## Results for crystals of space group Pnma: formation energy and band gap

The table lists the formation energy and band gap of 8 crystals of space group Pnma, calculated with r2SCAN in the unnamed code. The mean atomic masses were derived from the formulas alone.

| crystal | formation energy (eV/atom) | mean atomic mass (u) | band gap (eV) |
|---|---|---|---|
| MgH2 | -0.170 | 8.77 | 2.469 |
| CoB | -0.302 | 34.87 | 0.000 |
| TiAl | -0.429 | 37.42 | 0.000 |
| ScTa3O9 | -3.204 | 56.29 | 3.177 |
| YTa3O9 | -3.301 | 59.67 | 3.268 |
| TiNiGe | -0.707 | 59.73 | 0.000 |
| LaTa3O9 | -3.310 | 63.52 | 3.298 |
| Cs2O | -1.066 | 93.94 | 2.146 |

The band gap mostly fell as the formation energy rose across the table. MgH2 and TiNiGe went against this tendency. MgH2 had the higher formation energy (-0.170 eV/atom against -0.707 eV/atom), yet its band gap (2.469 eV) was larger than that of TiNiGe (0.000 eV).